### Table of crystals of space group P4/mmm that contain hydrogen with their density of states near the Fermi level and lattice parameter a

The table below lists the density of states near the Fermi level and lattice parameter a of 9 crystals of space group P4/mmm that contain hydrogen, all calculated with PBEsol in Quantum ESPRESSO.

| crystal | DOS within 0.2 eV of the Fermi level (states/eV per atom) | a (Å) |
|---|---|---|
| K2SnPbH6 | 0.100 | 4.3875 |
| Mg2AgH3O | 0.076 | 4.0247 |
| Zn2AgH3O | 0.114 | 3.9575 |
| LiCdH2 | 0.174 | 3.9229 |
| InH2F | 0.069 | 3.7642 |
| Tl4NiPtH4 | 0.230 | 3.5400 |
| GaH2F | 0.061 | 3.4125 |
| MgNiH2 | 0.172 | 3.2522 |
| MgAlHC | 0.112 | 3.0233 |

In this set, knowing the lattice parameter a doesn't tell you much about the density of states near the Fermi level. Of all the crystals listed, K2SnPbH6 has the largest lattice parameter a and MgAlHC the smallest lattice parameter a: 4.3875 Å and 3.0233 Å, respectively.

Calculations of this kind can't show whether all of these crystals can be made. A few of them exist only on paper so far.